### Calculated density and mean nearest-neighbour distance of crystals of space group P-4m2 that contain antimony

The following table gathers 10 crystals of space group P-4m2 that contain antimony, together with their density and mean nearest-neighbour distance as calculated at the PBEsol level in VASP 6.6.1. The mean atomic mass in the table is not a result of the calculations, since it follows directly from the chemical formula.

| crystal | mean atomic mass (u) | density (g/cm³) | mean nearest-neighbour distance (Å) |
|---|---|---|---|
| Cs2AgBiSb2 | 137.70 | 6.02 | 3.2869 |
| LiZr2Sb3 | 92.44 | 6.92 | 2.8784 |
| In2Ag2SnSb | 114.31 | 7.77 | 2.8721 |
| Li4AgAuSb2 | 72.02 | 6.88 | 2.8072 |
| CdSnSb2 | 118.66 | 5.75 | 2.7948 |
| Al2BiSb | 96.18 | 5.22 | 2.6972 |
| In3CuSb2S2 | 89.46 | 5.48 | 2.5687 |
| Al2In4Sb4PN | 87.11 | 5.28 | 2.5428 |
| Li2Zn2SbP | 49.56 | 4.58 | 2.5426 |
| B3SbP4 | 34.76 | 3.92 | 2.0683 |

As a rule, though not without exceptions, the crystals whose density is higher are also those whose mean nearest-neighbour distance is larger. Not every pair follows the trend. Compare In2Ag2SnSb and Cs2AgBiSb2: the density is 7.77 g/cm³ for In2Ag2SnSb and 6.02 g/cm³ for Cs2AgBiSb2, while the mean nearest-neighbour distance is 2.8721 Å and 3.2869 Å, so here the mean nearest-neighbour distance is smaller for the crystal whose density is higher. Of all the crystals here, Cs2AgBiSb2 has the largest mean nearest-neighbour distance (3.2869 Å), while B3SbP4 has the smallest (2.0683 Å).